**A table of films with (11-20) faces with their mean nearest-neighbour distance, surface energy, electron affinity and band gap**

For 11 films with (11-20) faces, the mean nearest-neighbour distance, surface energy, electron affinity and band gap given below were calculated with r2SCAN+D3(BJ)-ATM using the unnamed plane-wave code.

```
crystal	crystal structure	film	mean nearest-neighbour distance (Å)	surface energy (J/m²)	electron affinity (eV)	band gap (eV)
RbBrO3(11-20)	R3m	6.1 Å	1.9027	0.28	1.97	4.94
KCaCO3F(11-20)	P-6m2	5.2 Å	1.7686	0.60	1.25	4.71
KBrO3(11-20)	R3m	14.8 Å	1.8883	0.27	2.34	4.38
LaYO3(11-20)	P-3m1	7.5 Å	2.2245	1.38	1.06	3.18
MgZn2O3(11-20)	P3m1	6.5 Å	1.8964	1.40	3.54	2.28
MgSnO3(11-20)	R-3	8.0 Å	1.9979	1.90	5.08	1.97
ScInN2(11-20)	P3m1	8.9 Å	2.0716	1.78	3.17	1.54
MgZnO2(11-20)	R-3m	6.0 Å	1.9902	2.20	3.65	1.39
AlInSbAs(11-20)	P3m1	15.3 Å	2.5396	0.63	4.08	1.01
Ga2BSbAs2(11-20)	P3m1	7.8 Å	2.2643	0.85	4.17	0.90
AlGaInP3(11-20)	P3m1	5.9 Å	2.3636	1.00	4.79	0.89
```

RbBrO3(11-20) has the largest band gap in the table, 4.94 eV, and AlGaInP3(11-20) the smallest, 0.89 eV. A larger band gap tends to go with a smaller mean nearest-neighbour distance in this table.

For LaYO3(11-20) and MgZnO2(11-20), the band gap is 3.18 eV and 1.39 eV, and the mean nearest-neighbour distance is 2.2245 Å and 1.9902 Å. Here the crystal with the larger band gap has the larger mean nearest-neighbour distance, against the tendency. Of the crystals listed, 7 contain oxygen. Their mean band gap is 3.26 eV, compared with 1.08 eV for the others.